For 13 crystals of space group Pmma, the Drude plasma energy and lattice parameter b were calculated with PBEsol in VASP 6.6.1. The results follow.

```
crystal  Drude plasma energy (eV)   b (Å)
WGe                           7.0  3.1048
IrMo                          7.0  2.7466
TiIn                          3.4  2.9944
NbIr                          6.4  2.8184
CoPt                          6.2  2.6692
CuW                           5.8  2.6826
AgMo                          5.3  2.6608
TiAl                          3.7  2.8353
PtSi                          6.1  2.8289
IrW                           6.7  2.7586
TiPt                          5.0  2.7405
MgCd                          6.9  3.2053
PtMo                          5.1  2.7177
```

Averaged over the 3 crystals that contain titanium, the Drude plasma energy is 4.0 eV. The remaining crystals average 6.2 eV. No clear relation between Drude plasma energy and lattice parameter b is apparent in this table.